The table below lists the volume per atom, maximum zone-centre phonon frequency without LO shift and bulk modulus of 8 crystals of space group Cm, calculated with PET-MAD-S 1.6 in UPET. The calculations leave open whether all of these crystals can be prepared, and some of them exist only as computed structures.

\begin{tabular}{lrrr}
\hline
crystal & volume per atom (Å³) & max. phonon at Γ, no LO shift (cm⁻¹) & bulk modulus (GPa) \\
\hline
AlCdAgTe3 & 32.18 & 322.67 & 43 \\
Al4SbAsP2 & 23.20 & 409.97 & 67 \\
Si9GeC4 & 13.98 & 793.65 & 133 \\
Al4Ga2Sb5As & 28.21 & 342.56 & 53 \\
Ga6Sb5As & 27.84 & 237.84 & 51 \\
Ge7SnPb4 & 29.98 & 232.76 & 48 \\
Si3Ge3PbC & 19.88 & 720.20 & 86 \\
Al2CdSnSb4 & 32.00 & 312.96 & 46 \\
\hline
\end{tabular}

Sorting the table by maximum zone-centre phonon frequency without LO shift shows the bulk modulus changing in the same direction in most cases, if not in all. Among the crystals that break the pattern are AlCdAgTe3 and Ga6Sb5As, where a higher maximum zone-centre phonon frequency without LO shift for AlCdAgTe3 (322.67 cm⁻¹ against 237.84 cm⁻¹) goes with a lower bulk modulus (43 GPa against 51 GPa). Taking only the 3 crystals that contain germanium, the maximum zone-centre phonon frequency without LO shift averages 582.20 cm⁻¹, whereas the others average 325.20 cm⁻¹.